The following table gives calculated values for 8 crystals that contain gallium: the density and mean nearest-neighbour distance, obtained with PBEsol in Quantum ESPRESSO. Unlike the other columns, the mean atomic mass comes from the formula alone and was not calculated.

| crystal | structure | mean atomic mass (u) | density (g/cm³) | mean nearest-neighbour distance (Å) |
|---|---|---|---|---|
| YAl4GaN6 | P3m1 | 29.2 | 4.1 | 1.93 |
| NbGa3 | I4/mmm | 75.5 | 8.1 | 2.67 |
| GaIn2Sb2As | Pmn2_1 | 103.0 | 5.7 | 2.61 |
| AlGa3P2N2 | Cm | 40.8 | 4.5 | 2.06 |
| Ga4BiAs3 | P-43m | 89.1 | 6.0 | 2.51 |
| Al3Ga5N8 | I-4m2 | 33.9 | 5.1 | 1.91 |
| Sc2Al3GaN6 | Cm | 27.1 | 4.7 | 2.06 |
| AlGa2SbN4 | P-4m2 | 43.0 | 5.7 | 1.98 |

Crystals with a higher mean atomic mass tend to have a higher density as well, though not without exception. Compare GaIn2Sb2As with NbGa3: the mean atomic mass is higher for GaIn2Sb2As (103.0 u) than for NbGa3 (75.5 u), while the density of GaIn2Sb2As (5.7 g/cm³) is lower than that of NbGa3 (8.1 g/cm³). This is an exception to the tendency. The heavier atoms of GaIn2Sb2As do not make it denser than NbGa3, because they take up more room: 30.22 Å³ per atom compared with 15.41 Å³. A mean density of 4.8 g/cm³ is found for the 5 crystals that contain aluminium, against 6.6 g/cm³ for the remaining ones. The density ranges from 4.1 g/cm³ for YAl4GaN6 to 8.1 g/cm³ for NbGa3. The calculations say nothing about whether all of these crystals can be made. Some of them have so far only been described on paper.